Crystals of space group P-3m1: formation energy, elastic constant C12 and Young's modulus

Below you will find 19 crystals of space group P-3m1, each with its formation energy, elastic constant C12 and Young's modulus. These numbers were calculated, not measured: the method is PET-MAD-S 1.6+D3(BJ), and the program is UPET.

| crystal | formation energy (eV/atom) | C12 (GPa) | Young's modulus (GPa) |
|---|---|---|---|
| Rb4TiPtBr12 | −1.62 | 12.00 | 17 |
| Rb4TiPtCl12 | −1.84 | 12.68 | 21 |
| MgZn3I8 | −0.99 | 21.38 | 28 |
| Mg3ZnI8 | −1.32 | 15.08 | 28 |
| ZnCd2Cl6 | −1.40 | 28.64 | 30 |
| Rb4TiPtH12 | −0.25 | 13.32 | 34 |
| ZrSn3Se8 | −0.69 | 35.55 | 49 |
| Ga2SeS | −0.76 | 31.36 | 54 |
| Hf3Se2S4 | −1.78 | 25.92 | 55 |
| MoSeS | −0.90 | 38.42 | 74 |
| WSeS | −0.81 | 51.91 | 82 |
| Ca2NF | −2.24 | 49.06 | 88 |
| Sr2CaF6 | −4.30 | 53.64 | 92 |
| YIn2N3 | −0.72 | 107.02 | 252 |
| YGa2N3 | −0.77 | 161.56 | 263 |
| Sc2GaN3 | −1.62 | 138.39 | 328 |
| Sc2InN3 | −1.54 | 105.93 | 331 |
| YSc2N3 | −2.18 | 79.77 | 350 |
| Sc2AlN3 | −2.01 | 114.18 | 408 |

Of all the crystals in the table, Sc2AlN3 has the highest Young's modulus, 408 GPa, and Rb4TiPtBr12 has the lowest, 17 GPa. Crystals with a higher elastic constant C12 mostly have a higher Young's modulus as well. Here is one case that does not fit: the elastic constant C12 is 161.56 GPa for YGa2N3 and 79.77 GPa for YSc2N3, while the Young's modulus is 263 GPa for YGa2N3 and 350 GPa for YSc2N3, so YGa2N3 has the lower Young's modulus of the two. Here is one more case that breaks the pattern. The elastic constant C12 is higher for MgZn3I8 (21.38 GPa) than for Rb4TiPtH12 (13.32 GPa), yet the Young's modulus of MgZn3I8, 28 GPa, is lower than the 34 GPa found for Rb4TiPtH12.